Crystals of space group Pm that contain selenium: formation energy and volume per atom

Here are 16 crystals of space group Pm that contain selenium. We calculated their formation energy and volume per atom with PET-MAD-S 1.6, using UPET. The mean atomic mass is here for reference. It's fixed by the formula, not computed.

```json
[
  {"crystal": "Pt2Te3Se", "mean atomic mass (u)": 141.99, "formation energy (eV/atom)": -0.4465, "volume per atom (Å³)": 25.520},
  {"crystal": "Hg4TeSe2S", "mean atomic mass (u)": 140.00, "formation energy (eV/atom)": -0.2190, "volume per atom (Å³)": 30.218},
  {"crystal": "Zn2Pb4Te5Se", "mean atomic mass (u)": 139.71, "formation energy (eV/atom)": -0.4691, "volume per atom (Å³)": 33.613},
  {"crystal": "Hg6TeSe3S2", "mean atomic mass (u)": 136.01, "formation energy (eV/atom)": -0.2265, "volume per atom (Å³)": 29.412},
  {"crystal": "Bi4Se3SI4", "mean atomic mass (u)": 134.37, "formation energy (eV/atom)": -0.5729, "volume per atom (Å³)": 34.394},
  {"crystal": "ZnHg3TeSe2S", "mean atomic mass (u)": 123.09, "formation energy (eV/atom)": -0.3383, "volume per atom (Å³)": 28.324},
  {"crystal": "Cd2Hg2TeSeS2", "mean atomic mass (u)": 112.09, "formation energy (eV/atom)": -0.4711, "volume per atom (Å³)": 28.916},
  {"crystal": "Pd2Te2SeS", "mean atomic mass (u)": 96.51, "formation energy (eV/atom)": -0.3129, "volume per atom (Å³)": 21.953},
  {"crystal": "Zn3Cd3Te4SeS", "mean atomic mass (u)": 96.23, "formation energy (eV/atom)": -0.6333, "volume per atom (Å³)": 28.988},
  {"crystal": "Cd6TeSe3S2", "mean atomic mass (u)": 91.92, "formation energy (eV/atom)": -0.7381, "volume per atom (Å³)": 28.595},
  {"crystal": "Cd4TeSeS2", "mean atomic mass (u)": 90.04, "formation energy (eV/atom)": -0.7192, "volume per atom (Å³)": 28.490},
  {"crystal": "Ga2Au2SeS3", "mean atomic mass (u)": 88.57, "formation energy (eV/atom)": -0.2525, "volume per atom (Å³)": 19.193},
  {"crystal": "ScRh6Se2C2", "mean atomic mass (u)": 76.76, "formation energy (eV/atom)": -0.2150, "volume per atom (Å³)": 14.464},
  {"crystal": "Zn8Te3Se3S2", "mean atomic mass (u)": 75.43, "formation energy (eV/atom)": -0.7577, "volume per atom (Å³)": 24.025},
  {"crystal": "Zn6TeSe3S2", "mean atomic mass (u)": 68.41, "formation energy (eV/atom)": -0.8487, "volume per atom (Å³)": 22.552},
  {"crystal": "Mg3ZnSe2S2", "mean atomic mass (u)": 45.04, "formation energy (eV/atom)": -1.4023, "volume per atom (Å³)": 23.559}
]
```

For the volume per atom, the two ends are Bi4Se3SI4 at 34.394 Å³ and ScRh6Se2C2 at 14.464 Å³. Now compare the volume per atom with the mean atomic mass. A larger volume per atom mostly comes with a higher mean atomic mass.

Here's an exception. The volume per atom of Zn3Cd3Te4SeS, 28.988 Å³, is larger than the 25.520 Å³ of Pt2Te3Se. Even so, the mean atomic mass of Zn3Cd3Te4SeS is lower: 96.23 u, where Pt2Te3Se has 141.99 u. In the series Zn6TeSe3S2 22.552 Å³, Cd6TeSe3S2 28.595 Å³, Hg6TeSe3S2 29.412 Å³, only one element changes, going down the group. And the volume per atom climbs every step of the way. Hg6TeSe3S2 and Zn3Cd3Te4SeS have nearly equal volumes per atom, 29.412 Å³ and 28.988 Å³. Their mean atomic masses differ clearly, 136.01 u and 96.23 u. Mean volume per atom: 27.550 Å³ for the 12 crystals that contain tellurium, 22.902 Å³ for the others.